For this exercise we took 11 crystals that contain nitrogen and calculated their minimum direct gaps with LDA, using GPAW. The results are in the table. As a first step, done beforehand, the crystal structures had been relaxed with rVV10. Unlike the other columns, the mean atomic mass needed no calculation. We worked it out from the formula.

| crystal | minimum direct gap (eV) | mean atomic mass (u) |
|---|---|---|
| Fe2As2Br3N3 (P1) | 0.3 | 54.33 |
| GaN (P6_3/mmc) | 1.7 | 41.87 |
| Ga2B2AsN3 (Pmm2) | 1.1 | 34.75 |
| InB2PN2 (Cm) | 1.3 | 32.57 |
| Al2B2AsN3 (Pmm2) | 1.2 | 24.07 |
| GaB3P2N2 (Pmm2) | 1.4 | 24.01 |
| AlN (zinc blende) | 4.0 | 20.49 |
| AlN (P-6m2) | 2.1 | 20.49 |
| AlB2N3 (R32) | 2.2 | 15.10 |
| BN (P-6m2) | 4.3 | 12.41 |
| H4CN2O (P2_12_12) | 5.1 | 7.51 |

The minimum direct gap was largest for H4CN2O at 5.1 eV and smallest for Fe2As2Br3N3 at 0.3 eV. As a rule, a larger minimum direct gap went along with a lower mean atomic mass in this table. The rule was a tendency, and it had exceptions. The trend did not hold for every pair. GaN had the larger minimum direct gap (1.7 eV against 1.2 eV), yet its mean atomic mass (41.87 u) was higher than that of Al2B2AsN3 (24.07 u).